### Density of states near the Fermi level, Drude plasma energy and Fermi velocity for elemental crystals, as calculated

The table below lists the density of states near the Fermi level, Drude plasma energy and Fermi velocity of 8 elemental crystals, all calculated with LDA (VWN) in FLEUR MaX-R8.1. The crystal structures used here had been relaxed beforehand with PBEsol.

```
crystal  structure  DOS within 0.2 eV of the Fermi level (states/eV per atom)  Drude plasma energy (eV)  mean Fermi velocity (×10⁵ m/s)
Ag             fcc                                                       0.26                     9.202                            14.2
Na             bcc                                                       0.46                     6.040                            10.7
Hf             hcp                                                       0.83                     4.233                             3.8
Li             fcc                                                       0.51                     6.559                             7.8
Pd             fcc                                                       2.13                     7.499                             3.0
Ag             hcp                                                       0.29                     9.109                            12.9
Cd             hcp                                                       0.23                     8.027                            13.2
Os             hcp                                                       0.58                     8.648                             8.0
```

The Drude plasma energy ranges from 4.233 eV for Hf up to 9.202 eV for Ag (fcc). On the whole, the Drude plasma energy is higher where the Fermi velocity is higher, although this is a tendency and not a strict rule. One exception: Na has a higher Fermi velocity than Pd (10.7 ×10⁵ m/s against 3.0 ×10⁵ m/s), while its Drude plasma energy is lower (6.040 eV against 7.499 eV).